Below are density of states near the Fermi level and maximum shift of a host atom for 8 molybdenum vacancies in crystals that contain molybdenum. All numbers come from our own PBEsol calculations in Quantum ESPRESSO.

```
crystal    crystal structure                                                defect  DOS within 0.4 eV of the Fermi level (states/eV per atom)  max. shift of a host atom (Å)
ZrMo2            cubic Laves                          Mo vacancy, cell of 23 atoms                                                        0.9                          0.111
Ti2NbMoN4              P-3m1                          Mo vacancy, cell of 31 atoms                                                        0.6                          0.167
WMo5                  P4/mmm            Mo vacancy (site 2 of 3), cell of 23 atoms                                                        0.7                          0.036
TaMoC2                 P-6m2                          Mo vacancy, cell of 35 atoms                                                        0.5                          0.186
MoN                 P6_3/mmc            Mo vacancy (site 2 of 2), cell of 31 atoms                                                        0.4                          0.091
Zn7Mo                  Fm-3m                          Mo vacancy, cell of 31 atoms                                                        0.4                          0.022
TiMo               CsCl type                          Mo vacancy, cell of 31 atoms                                                        1.4                          0.063
ReMo3                 P4/mmm  Mo vacancy (next to 4 Mo and 4 Re), cell of 31 atoms                                                        0.8                          0.044
```

The maximum shift of a host atom is largest for the Mo vacancy in TaMoC2 (0.186 Å) and smallest for the Mo vacancy in Zn7Mo (0.022 Å). The density of states near the Fermi level and the maximum shift of a host atom vary here without any clear connection.